For 20 crystals that contain carbon, the table gives the formation energy, mean nearest-neighbour distance and density as calculated with PBEsol in Quantum ESPRESSO. Unlike the other columns, the mean atomic mass is taken from the formula, not from the calculations.

\begin{tabular}{lrrrr}
\hline
crystal & formation energy (eV/atom) & mean nearest-neighbour distance (Å) & mean atomic mass (u) & density (g/cm³) \\
\hline
MgPbSeC (R3m) & 0.6026 & 2.3180 & 81 & 5.91 \\
ZrNb3C4 (R-3m) & -0.7226 & 2.2405 & 52 & 7.62 \\
TaNb2CN2 (P3m1) & -1.0244 & 2.2127 & 68 & 10.40 \\
Ta3NbC4 (P2/c) & -0.6855 & 2.2107 & 85 & 12.95 \\
Hf3WMo2C3N3 (P31m) & -0.7321 & 2.1962 & 82 & 12.49 \\
TiCrAlC (P3m1) & -0.4976 & 2.1731 & 35 & 4.78 \\
ScTi3C4 (Cmmm) & -0.7464 & 2.1593 & 30 & 4.72 \\
TaVCN (P31m) & -0.7565 & 2.1277 & 64 & 10.85 \\
Ti4C3N (R-3m) & -1.2064 & 2.1210 & 30 & 5.14 \\
Ti2RuC2N (P-3m1) & -0.7001 & 2.1201 & 39 & 6.75 \\
HfTi5C3N3 (Cm) & -1.4545 & 2.1072 & 41 & 6.86 \\
Ti2VCN2 (I4/mmm) & -1.4650 & 2.0691 & 31 & 5.66 \\
Ti4CN (I-4m2) & -1.0778 & 2.0559 & 36 & 4.75 \\
Ti7CrCN3 (C2) & -1.1586 & 2.0002 & 37 & 5.03 \\
Si3Pb2C5 (R3m) & 0.6725 & 1.9679 & 56 & 7.03 \\
ZrSi3C4 (R3m) & -0.0838 & 1.9225 & 28 & 3.98 \\
W2Si3C5 (I-4m2) & 0.1822 & 1.9224 & 51 & 7.50 \\
ZnSe2C2 (Pc) & 0.8159 & 1.8136 & 49 & 5.44 \\
CdCO3 (R-3c) & -1.4146 & 1.4926 & 34 & 4.99 \\
ZnCN2 (R-3m) & -0.0465 & 1.4649 & 26 & 4.18 \\
\hline
\end{tabular}

The formation energy ranges from -1.4650 eV/atom for Ti2VCN2 to 0.8159 eV/atom for ZnSe2C2. Between mean atomic mass and formation energy, the values in the table reveal no clear connection. For MgPbSeC and Hf3WMo2C3N3, the mean atomic mass is almost the same (81 u and 82 u), while the formation energy is 0.6026 eV/atom for the first and -0.7321 eV/atom for the second.